**Calculated distance to the site's neighbours and maximum atomic spin moment for point defects in crystals that contain nickel**

The distance to the site's neighbours and maximum atomic spin moment shown for these 15 point defects in crystals that contain nickel come from PBEsol calculations run in VASP 6.6.1.

```
crystal     crystal structure                                           defect  mean distance to neighbours (Å)  max. spin moment of an atom (μB)
MnFeNi6                P4/mmm  4.17% Li, −2% biaxial strain in the (001) plane                             2.48                             3.237
MnNi6Pd                P4/mmm                                         4.17% Zn                             2.51                             3.076
ScNi5                  P6/mmm                                         6.67% Mn                             2.41                             3.047
FeNi6Pt                 Fm-3m                       Co-doped, cell of 32 atoms                             2.45                             2.967
MnFeCo3Ni3              P-4m2                                         16.7% Cu                             2.47                             2.929
Fe6CoNi2Pd               P4mm                                         16.7% Ga                             2.69                             2.716
Fe3CoNi2                 P3m1                                           25% Pt                             2.65                             2.711
FeCo3Ni3Ge               P4mm                       Mn-doped, cell of 32 atoms                             2.46                             2.528
FeCoNi                   I4mm                                           20% Zn                             2.51                             2.453
HfTi2NiSi4                 Pm                                         12.5% Mn                             2.59                             2.067
CoNi2                  I4/mmm                       Cu-doped, cell of 27 atoms                             2.46                             1.677
Ba6Ni5O15                 R32                       Pt-doped, cell of 26 atoms                             2.01                             1.458
FeNiB2                   Amm2                                         16.7% Co                             2.11                             0.928
NiIrGe                 P4/nmm                                         12.5% Co                             2.56                             0.928
LaNi5                  P6/mmm                                           10% Zn                             2.44                             0.171
```

- The distance to the site's neighbours does not follow the maximum atomic spin moment in any clear way here.
- MnFeNi6 with 4.17% Li has the largest maximum atomic spin moment in the table (3.237 μB). The smallest belongs to LaNi5 with 10% Zn (0.171 μB).
- The 3 crystals that contain manganese have a mean maximum atomic spin moment of 3.081 μB. The others average 1.971 μB.